### Values of distance to the site's neighbours, maximum gap near the Fermi level, maximum atomic spin moment and change in volume per atom for a set of phosphorus-doped crystals

Here we have 8 phosphorus-doped crystals. For each one the table gives the distance to the site's neighbours, maximum gap near the Fermi level, maximum atomic spin moment and change in volume per atom. These are calculated values, from r2SCAN runs in VASP.

\begin{tabular}{lrrrrrr}
\hline
crystal & crystal structure & defect & mean distance to neighbours (Å) & max. gap near the Fermi level (eV) & max. spin moment of an atom (μB) & change in volume (\%) \\
\hline
MgSe & R3m & P-doped, cell of 24 atoms & 2.555 & 2.6 & 0.31 & -0.17 \\
In2CdSe4 & P-42m & P-doped, cell of 28 atoms & 2.536 & 1.0 & 0.36 & 0.10 \\
MgS & P6\_3mc & P-doped, cell of 48 atoms & 2.530 & 2.9 & 0.33 & 0.53 \\
Mg2SeS & P-4m2 & P-doped, cell of 32 atoms & 2.527 & 2.6 & 0.30 & -0.16 \\
TaNO & P2\_1/c & P-doped, cell of 24 atoms & 2.441 & 0.7 & 0.29 & 2.87 \\
Al2O3 & R-3 & P-doped, cell of 40 atoms & 2.294 & 2.9 & 0.35 & 4.50 \\
SiO2 & C2/c & P-doped, cell of 24 atoms & 2.167 & 2.3 & 0.41 & 11.06 \\
K2SeS2 & Cmc2\_1 & P-doped, cell of 30 atoms & 2.081 & 1.0 & 0.26 & 0.24 \\
\hline
\end{tabular}

For P-doped MgSe the distance to the site's neighbours is 2.555 Å. No crystal in the table goes above that. For P-doped K2SeS2 it is 2.081 Å, and none goes below. A rough rule holds in this set. A larger distance to the site's neighbours tends to come with a smaller change in volume per atom. Treat it as a tendency only.

Here is a case that breaks the rule. P-doped TaNO has a distance to the site's neighbours of 2.441 Å, P-doped K2SeS2 one of 2.081 Å. So the distance to the site's neighbours is larger for P-doped TaNO. Its change in volume per atom is 2.87 %, though, and that is larger than 0.24 % for P-doped K2SeS2. In this table, 3 crystals contain magnesium. Their mean distance to the site's neighbours is 2.537 Å. The remaining crystals average 2.304 Å.